In this example, GPAW and PW91 were used to calculate the degree of spin polarisation near the Fermi level and Fermi velocity for 7 crystals of three elements, and the results are collected in the table below. These calculations start from structures that had already been relaxed with PBEsol.

| crystal | structure | degree of spin polarisation (%) | mean Fermi velocity (×10⁵ m/s) |
|---|---|---|---|
| AlCoCu2 | P4mm | 13.3 | 3.75 |
| AlCoRh | P3m1 | 34.8 | 2.99 |
| AlCoAg2 | P3m1 | 36.0 | 4.03 |
| TaFe2W | Heusler | 58.4 | 3.09 |
| TiTaFe2 | Heusler | 63.1 | 3.52 |
| Co2NiCu | Pmm2 | 69.0 | 2.69 |
| FeCoPt2 | Heusler | 80.0 | 2.60 |

As a general pattern, the degree of spin polarisation near the Fermi level tends to be lower where the Fermi velocity is higher. Some crystals may not follow it. Not every pair follows it. Compare TiTaFe2 and AlCoRh: the Fermi velocity of TiTaFe2 is 3.52 ×10⁵ m/s, that of AlCoRh is 2.99 ×10⁵ m/s, but for the degree of spin polarisation near the Fermi level we find 63.1 % for TiTaFe2 and 34.8 % for AlCoRh, so the degree of spin polarisation near the Fermi level of TiTaFe2 is higher.